The table below gives the density, Poisson's ratio and maximum zone-centre phonon frequency without LO shift of 13 crystals that contain antimony, as calculated with PET-OMat-S+D3(BJ) in UPET.

| crystal | density (g/cm³) | Poisson's ratio | max. phonon at Γ, no LO shift (cm⁻¹) |
|---|---|---|---|
| Ag2BiSbS4 (C2/m) | 6.7 | 0.3569 | 256.99 |
| Al2InSbAs2 (Imm2) | 4.6 | 0.2967 | 352.48 |
| AlInSbAs (P3m1) | 4.9 | 0.2956 | 298.79 |
| GaIn4Sb3As2 (Cm) | 5.6 | 0.2953 | 233.12 |
| In4SbP3 (P-43m) | 5.0 | 0.2927 | 296.65 |
| Bi2Sb4Te9 (C2/m) | 7.0 | 0.2901 | 158.87 |
| BiSbSe2I2 (Pmn2_1) | 6.6 | 0.2891 | 205.19 |
| Al5Sb2P3 (I-4m2) | 3.3 | 0.2885 | 430.14 |
| Al3In2SbAs4 (R3m) | 4.6 | 0.2855 | 365.60 |
| Sb4Te3Se2S (Cm) | 6.2 | 0.2714 | 210.66 |
| Sc2BiSbTe2Se4 (Cm) | 6.2 | 0.2678 | 246.03 |
| ZrTiCo2Sb2 (P-4m2) | 8.0 | 0.2641 | 272.80 |
| InSbS (C2/m) | 5.3 | 0.2527 | 268.68 |

A tendency can be seen for the maximum zone-centre phonon frequency without LO shift to be lower where the density is higher. This does not hold for ZrTiCo2Sb2 and Sb4Te3Se2S. The density of ZrTiCo2Sb2 is higher (8.0 g/cm³ against 6.2 g/cm³), but its maximum zone-centre phonon frequency without LO shift is higher, at 272.80 cm⁻¹ against 210.66 cm⁻¹. The highest density in the table is found for ZrTiCo2Sb2 (8.0 g/cm³), and the lowest for Al5Sb2P3 (3.3 g/cm³).